# Computed outward shift of the neighbours and maximum shift of a host atom for point defects in crystals that contain strontium

Using the unnamed code and PBEsol, we obtained the outward shift of the neighbours and maximum shift of a host atom of 8 point defects in crystals that contain strontium, listed in the table that follows.

<table>
<tr><th>crystal</th><th>crystal structure</th><th>defect</th><th>mean outward shift of neighbours (Å)</th><th>max. shift of a host atom (Å)</th></tr>
<tr><td>SrNi2Ge</td><td>P6_3/mmc</td><td>Ge-on-Ni antisite, cell of 32 atoms</td><td>0.01</td><td>0.211</td></tr>
<tr><td>Sr2ZnMoO6</td><td>I4/m</td><td>Sr vacancy, cell of 29 atoms</td><td>0.06</td><td>0.325</td></tr>
<tr><td>SrGa2Au2</td><td>P4/nmm</td><td>Ga vacancy (5-fold site), cell of 29 atoms</td><td>-0.11</td><td>0.280</td></tr>
<tr><td>SrAu2O4</td><td>I4_1/a</td><td>Au vacancy, cell of 27 atoms</td><td>0.18</td><td>0.270</td></tr>
<tr><td>SrSO3</td><td>P2_1/m</td><td>O vacancy (site 1 of 2), cell of 29 atoms</td><td>-0.18</td><td>0.188</td></tr>
<tr><td>SrCaCu2P2</td><td>P-3m1</td><td>Cu vacancy, cell of 23 atoms</td><td>0.04</td><td>0.099</td></tr>
<tr><td>SrSnS3</td><td>Pnma</td><td>Sn-on-S antisite (next to 1 Sn), cell of 40 atoms</td><td>-0.16</td><td>0.366</td></tr>
<tr><td>SrCuSb</td><td>P6_3/mmc</td><td>Sr-on-Sb antisite, cell of 24 atoms</td><td>0.24</td><td>0.239</td></tr>
</table>

Knowing the outward shift of the neighbours of a crystal in this set says little about its maximum shift of a host atom. At the top end of the outward shift of the neighbours values sits the Sr-on-Sb antisite in SrCuSb with 0.24 Å. At the bottom end is the O vacancy in SrSO3 with -0.18 Å.